For 13 crystals that contain magnesium, formation energy, effective hole mass and mean nearest-neighbour distance were computed with the unnamed plane-wave code at the HSE06 level and are collected below.

```
crystal     structure  formation energy (eV/atom)  hole mass (mₑ)  mean nearest-neighbour distance (Å)
Mg2VO3           Immm                     −2.6991           3.497                               2.0907
Ba4MgO5          I4/m                     −2.4109           0.949                               2.4186
Ca2MgHg3O6       C2/m                     −1.6703           1.246                               2.0420
MgCdS2           P3m1                     −1.1788           0.576                               2.4788
MgHgS2           P3m1                     −0.9034           0.409                               2.4861
MgCN2            R-3m                     −0.6425           1.116                               1.4650
MgCu2GeTe4      I-42m                     −0.4041           0.216                               2.6242
MgBeSi2As4        I-4                     −0.3093           0.265                               2.3516
MgBeGe2As4        I-4                     −0.2645           0.204                               2.3661
MgSiSbAs          P-4                     −0.2424           0.225                               2.5106
MgSiSb2         I-42d                     −0.1165           0.196                               2.6419
MgBe7C4         P-43m                     −0.0694           0.334                               1.9101
Mg3BeC2         Pn-3m                      0.3335           0.375                               2.2500
```

- Crystals with a larger effective hole mass tend to have a lower formation energy.
- An exception is Mg3BeC2, whose effective hole mass of 0.375 mₑ exceeds that of MgCu2GeTe4 (0.216 mₑ), yet whose formation energy (0.3335 eV/atom) is higher than that of MgCu2GeTe4 (−0.4041 eV/atom).
- Across the set, formation energy spans −2.6991 eV/atom (Mg2VO3) to 0.3335 eV/atom (Mg3BeC2).